The table lists 14 crystals that contain gold with their density, shear modulus and bulk modulus. All values were calculated with PET-OMat-S in UPET 0.3.1.

```
crystal              density (g/cm³)  shear modulus (GPa)  bulk modulus (GPa)
BeAu (P2_13)                  13.155                59.57               144.0
Cu3Au (Cu3Au type)            12.024                41.56               141.4
CoNiAu2Sn4 (P2/m)             10.242                37.14                93.5
CuAuPd (P2/c)                 13.345                35.18               146.2
AuPO2 (R-3m)                   8.074                29.01               112.1
FeCo2Au4 (R-3m)               14.791                27.61               142.5
Cd3CoAgAu3 (P4mm)             12.547                24.58                96.9
In6Ni2CuAg3Au3 (R3)            9.988                17.45                81.4
Zn2AuIrGe2 (R3m)               9.952                16.85                95.5
Mg6AuSb (Amm2)                 4.354                14.81                41.1
Al6AuSn (P4/mmm)               5.472                14.42                67.7
NiAuSn6Bi2 (P2)                8.841                12.96                48.2
Na4Au3PdPb4 (C222)             9.036                11.50                42.0
InCuAu2Sn2 (Immm)             10.691                11.25                74.4
```

As a rule, the bulk modulus is higher where the shear modulus is higher. The rule does not always hold. Among the departures from this tendency is Mg6AuSb. Its shear modulus of 14.81 GPa exceeds the 11.25 GPa of InCuAu2Sn2, whereas its bulk modulus (41.1 GPa) is lower than the 74.4 GPa found for InCuAu2Sn2. Of all crystals here, CuAuPd has the highest bulk modulus. Its value is 146.2 GPa. The lowest bulk modulus belongs to Mg6AuSb, with 41.1 GPa. The mean bulk modulus is 71.0 GPa for the 4 crystals that contain tin, and 104.3 GPa for the rest.